For 10 crystals of space group R-3m that contain nitrogen the calculated band gaps are given below. The calculations used HSE06 and were run in the unnamed code. These calculations start from structures relaxed earlier with r2SCAN. The mean atomic mass needs no calculation, since it follows from the formula of each crystal.

| crystal | mean atomic mass (u) | band gap (eV) |
|---|---|---|
| LuZrN2 | 74 | 0.00 |
| LaZrN2 | 65 | 0.00 |
| YZrN2 | 52 | 0.00 |
| Zr3NbC2N2 | 52 | 0.00 |
| Sc4AlN5 | 28 | 1.18 |
| Si3Ge3N8 | 30 | 3.03 |
| ScInN2 | 47 | 3.08 |
| Li5NCl2 | 15 | 3.12 |
| ZnCdC2N4 | 32 | 3.51 |
| CdCN2 | 38 | 3.63 |

With band gaps of 3.08 eV and 3.12 eV, ScInN2 and Li5NCl2 are close in band gap, yet the mean atomic mass is 47 u for ScInN2 and 15 u for Li5NCl2. On the whole, the mean atomic mass falls as the band gap rises: where the band gap is larger, the mean atomic mass is mostly lower.

For CdCN2 and Sc4AlN5 the order is different: CdCN2 has the larger band gap (3.63 eV versus 1.18 eV), while its mean atomic mass (38 u) is higher than that of Sc4AlN5 (28 u). Averaged over the 4 crystals that contain zirconium, the band gap is 0.00 eV. For the rest it is 2.92 eV.